C-axis Drude plasma energy and phonon-limited resistivity at 300 K across crystals of two elements

Below, 18 crystals of two elements are compared by their c-axis Drude plasma energy and phonon-limited resistivity at 300 K. Every entry is a calculated result, obtained with PBEsol in the unnamed code.

```
crystal  structure  c-axis Drude plasma energy (eV)  resistivity from phonons at 300 K (μΩ cm)
Au3Pt       I4/mmm                             7.21                                       2.42
AuPd        P4/mmm                             6.12                                       2.64
ZnPd        P4/mmm                             9.00                                       3.77
NbMo3       P4/mmm                             7.71                                       4.46
Ta2W3         R-3m                             5.79                                       4.86
SnP           I4mm                             3.65                                       7.67
In2Co       I4/mcm                             4.08                                      11.07
HfH2        I4/mmm                             4.10                                      11.78
In2Pt       I4/mcm                             5.70                                      11.89
CuRh2       I4/mmm                             6.20                                      12.73
WGe        WC type                             4.56                                      13.09
VS         WC type                             5.52                                      13.66
NbN          P-62m                             3.11                                      15.82
PtSb     NiAs type                             6.25                                      17.03
HfAl2       I4/mmm                             4.30                                      17.32
V3Cu2       I4/mmm                             3.08                                      30.30
RuO2        rutile                             3.65                                      39.65
LaGa2     I4_1/amd                             3.60                                      89.30
```

Crystals with a higher c-axis Drude plasma energy tend to have a lower phonon-limited resistivity at 300 K. PtSb and SnP run against this tendency. PtSb has the higher c-axis Drude plasma energy (6.25 eV against 3.65 eV), yet its phonon-limited resistivity at 300 K is higher (17.03 μΩ cm against 7.67 μΩ cm).

VS and In2Co likewise do not follow the tendency. With 5.52 eV, VS has a higher c-axis Drude plasma energy than In2Co, which reaches 4.08 eV. The phonon-limited resistivity at 300 K of VS is nonetheless higher, at 13.66 μΩ cm against 11.07 μΩ cm. With c-axis Drude plasma energies of 3.65 eV and 3.60 eV, RuO2 and LaGa2 are close in c-axis Drude plasma energy. In phonon-limited resistivity at 300 K they are far apart, at 39.65 μΩ cm and 89.30 μΩ cm. The c-axis Drude plasma energy ranges from 3.08 eV for V3Cu2 to 9.00 eV for ZnPd.